The table lists the ionisation energy, electron affinity and minimum direct gap of 9 films with (11-20) faces that contain sulfur, which we calculate with LDA in SIESTA 5.4.2. We take the crystal structures as relaxed with PBEsol and do not relax them again.

\begin{tabular}{lrrrrr}
\hline
crystal & crystal structure & film & ionisation energy (eV) & electron affinity (eV) & minimum direct gap (eV) \\
\hline
Zn3BeSeS3(11-20) & R3m & 3.8 Å & 6.4 & 2.82 & 3.540 \\
Pb2TeS(11-20) & R-3m & 4.4 Å & 4.9 & 3.51 & 1.576 \\
Zn4CdS5(11-20) & R3m & 3.8 Å & 6.4 & 3.41 & 3.030 \\
Zn3SeS2(11-20) & R3m & 5.8 Å & 6.1 & 3.29 & 2.845 \\
Zn2TeS(11-20) & R3m & 8.1 Å & 5.7 & 3.62 & 2.058 \\
LiGaS2(11-20) & P3m1 & 7.6 Å & 6.1 & 4.19 & 1.943 \\
GaCuS2(11-20) & P3m1 & 7.5 Å & 5.5 & 4.31 & 1.181 \\
PtTeS(11-20) & P3m1 & 3.8 Å & 4.8 & 4.10 & 0.990 \\
Pb5SeS4(11-20) & R-3m & 4.2 Å & 4.9 & 3.26 & 1.625 \\
\hline
\end{tabular}

Where the electron affinity is larger, the minimum direct gap is usually smaller. One exception involves Zn4CdS5(11-20) and Pb5SeS4(11-20). The electron affinity of Zn4CdS5(11-20) is larger (3.41 eV against 3.26 eV), but its minimum direct gap is larger (3.030 eV against 1.625 eV). Of all entries, GaCuS2(11-20) has the largest electron affinity, at 4.31 eV, and Zn3BeSeS3(11-20) has the smallest, at 2.82 eV. For the 3 crystals that contain selenium, the mean electron affinity is 3.12 eV, while the remaining crystals average 3.86 eV. An electron affinity of 3.29 eV for Zn3SeS2(11-20) and 3.26 eV for Pb5SeS4(11-20) puts the two close together, but the minimum direct gap sets them apart: 2.845 eV against 1.625 eV.